### Computed mean nearest-neighbour distance and work function of films with (010) faces

This table covers 16 films with (010) faces. For each crystal it gives mean nearest-neighbour distance and work function, as calculated with PBE in VASP 6.6.1.

| crystal | crystal structure | film | mean nearest-neighbour distance (Å) | work function (eV) |
|---|---|---|---|---|
| HfNbC2(010) | Pmmn | 4.6 Å | 2.1892 | 3.260 |
| FeCo(010) | Cmme | 6.0 Å | 2.4123 | 4.829 |
| Co4Pd(010) | Immm | 7.1 Å | 2.4236 | 4.599 |
| Al2CoPt2(010) | Imm2 | 7.4 Å | 2.4478 | 4.736 |
| AlAu(010) | P2_1/m | 3.5 Å | 2.4733 | 4.168 |
| Co2Rh(010) | Immm | 7.2 Å | 2.4786 | 4.611 |
| TaNbAsP(010) | Imm2 | 5.1 Å | 2.5188 | 4.435 |
| VNiPt(010) | Imm2 | 9.1 Å | 2.5283 | 4.552 |
| PdTeSe(010) | C2/m | 5.9 Å | 2.5486 | 5.005 |
| ZnPd2(010) | Pnma | 6.3 Å | 2.5723 | 4.717 |
| HfTiSi2(010) | – | 8 Å, Hf at the surface | 2.6396 | 3.563 |
| W5Mo(010) | Cmmm | 6.8 Å | 2.6984 | 4.842 |
| Nb2ReMo(010) | – | 9 Å, Re at the surface | 2.7096 | 4.536 |
| TaW(010) | Cmmm | 9.2 Å | 2.7475 | 4.758 |
| La2CdSi(010) | Amm2 | 4.5 Å | 2.8755 | 2.825 |
| InSb(010) | Pmmn | 9.0 Å | 3.0288 | 4.370 |

The mean nearest-neighbour distance ranges from 2.1892 Å for HfNbC2(010) to 3.0288 Å for InSb(010). No clear link between the work function and the mean nearest-neighbour distance appears in these data.